## Calculated surface energy, mean nearest-neighbour distance and ionisation energy of films with (11-20) faces

Using AM05 in SIESTA, we calculated the surface energy, mean nearest-neighbour distance and ionisation energy of 8 films with (11-20) faces, and the results are collected in the table below.

```
crystal,crystal structure,film,surface energy (J/m²),mean nearest-neighbour distance (Å),ionisation energy (eV)
Cd2SeS(11-20),P3m1,8.4 Å,0.286,2.5309,6.015
CsClO3(11-20),R3m,9.5 Å,0.137,1.8597,6.181
NaBiSeS(11-20),R3m,4.1 Å,0.304,2.6354,4.629
LiTaO3(11-20),R-3,7.9 Å,1.078,1.9086,6.877
ZnCd2SeS2(11-20),P3m1,8.3 Å,0.399,2.4198,5.837
SbAs(11-20),R3m,8.1 Å,0.404,2.7028,4.400
RbLaO2(11-20),R-3m,5.6 Å,0.956,2.4546,2.327
Zn3Cd2S5(11-20),R3m,5.9 Å,0.435,2.3407,6.096
```

LiTaO3(11-20) has the highest ionisation energy in the table, 6.877 eV, and RbLaO2(11-20) the lowest ionisation energy, 2.327 eV. A higher ionisation energy tends to go with a smaller mean nearest-neighbour distance in this table.

The comparison of NaBiSeS(11-20) with RbLaO2(11-20) goes against the trend. With 4.629 eV to 2.327 eV, NaBiSeS(11-20) has the higher ionisation energy, but with 2.6354 Å to 2.4546 Å, its mean nearest-neighbour distance is the larger of the two. With an ionisation energy of 6.181 eV, CsClO3(11-20) nearly matches Zn3Cd2S5(11-20) at 6.096 eV, yet the two part company on mean nearest-neighbour distance, with 1.8597 Å and 2.3407 Å.